### Computed density, volume per atom and effective electron mass of crystals of two elements

For 12 crystals of two elements I calculated the density, volume per atom and effective electron mass with HSE06, running the calculations in VASP 6.6.1. The results are in the table that follows. The mean atomic mass is given by the formula and does not depend on the calculations.

```
crystal,structure,mean atomic mass (u),density (g/cm³),volume per atom (Å³),electron mass (mₑ)
ZnO,rock salt,41,6.9,9.84,0.224
WO3,P6/mmm,58,6.5,14.86,0.279
Sn3N4,P6_3/m,59,5.9,16.52,0.149
Ag3P,ReO3 type,89,5.3,27.86,0.295
BeTe,zinc blende,68,5.1,22.29,0.343
BeSe,NiAs type,44,5.0,14.56,0.373
ZnS,P6_3mc,49,4.1,19.94,0.198
SnS2,I-42d,61,3.4,29.72,0.395
GeS2,P4_12_12,46,3.1,24.28,0.657
GeS2,I-42d,46,3.1,24.59,0.720
SiO2,P4_12_12,20,2.2,15.17,0.553
Li2Se,Pn-3m,31,1.9,27.54,0.364
```

Crystals with a larger effective electron mass mostly have a lower density. Compare Ag3P with ZnS. Although Ag3P has the larger effective electron mass, 0.295 mₑ against 0.198 mₑ, its density of 5.3 g/cm³ is higher than that of ZnS, 4.1 g/cm³. Averaged over the 4 crystals that contain sulfur, the effective electron mass is 0.492 mₑ, compared with 0.323 mₑ for the remaining crystals. I find the largest effective electron mass for GeS2 (I-42d), 0.720 mₑ, and the smallest for Sn3N4, 0.149 mₑ.